# Computed density and volume per atom for crystals that contain rubidium

Calculated values of the density and volume per atom for 9 crystals that contain rubidium are summarized below. The calculations used PET-OMAD-S as implemented in UPET. The mean atomic mass is given for reference and follows from the formula, not from the calculations.

```
crystal   structure  density (g/cm³)  mean atomic mass (u)  volume per atom (Å³)
RbTaO3         C2/m             6.32                  62.9                  16.5
Rb3Bi2         C2/c             4.97                 134.9                  45.1
Cs3RbH4       Pm-3m             3.44                  61.0                  29.4
Rb2S           Pnma             3.30                  67.7                  34.1
RbKS3        Cmc2_1             2.66                  44.1                  27.5
RbScH4        I-4m2             2.37                  22.4                  15.7
Rb3Bi         Fm-3m             4.36                 116.3                  44.3
Rb2ZrCl6      Fm-3m             3.05                  52.8                  28.7
RbCuO        I4/mmm             4.27                  55.0                  21.4
```

The volume per atom and the mean atomic mass broadly rise together: a larger volume per atom usually goes with a higher mean atomic mass. Compared with RbTaO3, Rb2ZrCl6 has a larger volume per atom (28.7 Å³ versus 16.5 Å³) but a mean atomic mass that is lower (52.8 u versus 62.9 u), contrary to the general tendency. The volume per atom ranges from 15.7 Å³ for RbScH4 to 45.1 Å³ for Rb3Bi2.